# Calculated maximum zone-centre phonon frequency without LO shift and band gap of crystals that contain lanthanum

The following table gathers 8 crystals that contain lanthanum. For each of them, the maximum zone-centre phonon frequency without LO shift and band gap were obtained by calculation with r2SCAN in the unnamed plane-wave code.

```
crystal     structure  max. phonon at Γ, no LO shift (cm⁻¹)  band gap (eV)
LaLuO3           Pnma                                633.53          4.650
La2O3             R-3                                542.13          4.036
La5In3       P6_3/mcm                                124.45          0.000
LaNi2     cubic Laves                                214.28          0.000
La5Pb3C      P6_3/mcm                                428.79          0.000
LaPdSn   half-Heusler                                132.52          0.000
LaAl        CsCl type                                189.92          0.000
La5Pb3       P6_3/mcm                                122.28          0.000
```

On the whole, the band gap is larger where the maximum zone-centre phonon frequency without LO shift is higher. This is a tendency, not a strict law. Of all the crystals in the table, LaLuO3 has the highest maximum zone-centre phonon frequency without LO shift, 633.53 cm⁻¹, and La5Pb3 the lowest, 122.28 cm⁻¹.